## Calculated Drude plasma energy and product of resistivity and mean free path for crystals that contain germanium

We calculated the Drude plasma energy and product of resistivity and mean free path of 9 crystals that contain germanium with r2SCAN, using the unnamed plane-wave code, and the results are collected in the table.

```
crystal,structure,Drude plasma energy (eV),resistivity × mean free path (×10⁻¹⁶ Ω m²)
PtSiGe,half-Heusler,7.54,8.93
La2SiGe,Amm2,3.14,18.51
HfNiGe,P6_3mc,1.73,60.19
NbMoGe4,P4/mmm,3.59,22.35
ZrNiGe,P6_3mc,1.57,60.11
SrNiGe3,I4mm,4.80,15.86
V2GeC,C2/m,5.18,7.79
SrIrGe3,I4mm,4.08,19.74
SrNi2Ge2,I4/mmm,5.18,10.39
```

If we compare the product of resistivity and mean free path with the Drude plasma energy, the one generally rises as the other falls, though not in every case. One exception is PtSiGe compared with V2GeC. Although the product of resistivity and mean free path of PtSiGe is larger, at 8.93 ×10⁻¹⁶ Ω m² against 7.79 ×10⁻¹⁶ Ω m², its Drude plasma energy of 7.54 eV is higher than the 5.18 eV of V2GeC. No crystal in the table exceeds PtSiGe in Drude plasma energy, which reaches 7.54 eV there, and none falls below ZrNiGe, at 1.57 eV.